## Computed effective electron mass and band gap of crystals of four elements

We consider 7 crystals of four elements. Their effective electron mass and band gap were computed in Quantum ESPRESSO at the RPBE level and are listed below. A prior relaxation with PBEsol provided the crystal structures.

\begin{tabular}{lrrr}
\hline
crystal & structure & electron mass (mₑ) & band gap (eV) \\
\hline
Zn3HgSeS3 & P3m1 & 0.1 & 1.02 \\
ScAlInN3 & Cm & 0.3 & 2.12 \\
Y2ScInN4 & C2/m & 0.4 & 1.01 \\
Sr2TiPbO6 & I4/m & 0.4 & 1.87 \\
K2Ca2BrCl5 & Cmmm & 0.5 & 4.84 \\
Sc2GaInO6 & R3 & 0.5 & 3.99 \\
Hf2SiGeO8 & I-4 & 1.2 & 4.80 \\
\hline
\end{tabular}

A trend is visible. Crystals with a larger effective electron mass mostly show a larger band gap. Y2ScInN4 is an exception. Its effective electron mass is larger than that of ScAlInN3 (0.4 mₑ against 0.3 mₑ). Yet its band gap, 1.01 eV, is smaller than that of ScAlInN3, 2.12 eV. Of all entries, K2Ca2BrCl5 has the largest band gap (4.84 eV). At the other end stands Y2ScInN4, with 1.01 eV.